# Calculated longitudinal speed of sound and Young's modulus for crystals that contain palladium

Computed values of the longitudinal speed of sound and Young's modulus are given for 8 crystals that contain palladium. We used MACE-MPA-0 within MACE.

| crystal | structure | longitudinal speed of sound (km/s) | Young's modulus (GPa) |
|---|---|---|---|
| Ag2Hg4Pd3 | Fmm2 | 2.88 | 56 |
| NiPdGe2 | P2_1/m | 4.48 | 113 |
| Pd2Pt3 | C2/m | 4.10 | 157 |
| PdSeS | P2_13 | 3.94 | 60 |
| Co3Pd | Cu3Au type | 5.78 | 257 |
| ZrTi3Pd4Sn4 | P-43m | 4.55 | 104 |
| PdPtSe4 | P2_1/c | 3.69 | 72 |
| ThPd3 | P6_3/mmc | 4.19 | 137 |

Co3Pd has the highest Young's modulus in the table, at 257 GPa. Ag2Hg4Pd3 has the lowest, at 56 GPa. Crystals with a higher longitudinal speed of sound tend to have a higher Young's modulus. The trend is not strict. The trend does not hold for ZrTi3Pd4Sn4 and Pd2Pt3. ZrTi3Pd4Sn4 has a longitudinal speed of sound of 4.55 km/s, which is higher than the 4.10 km/s of Pd2Pt3. Its Young's modulus of 104 GPa is still lower than the 157 GPa of Pd2Pt3.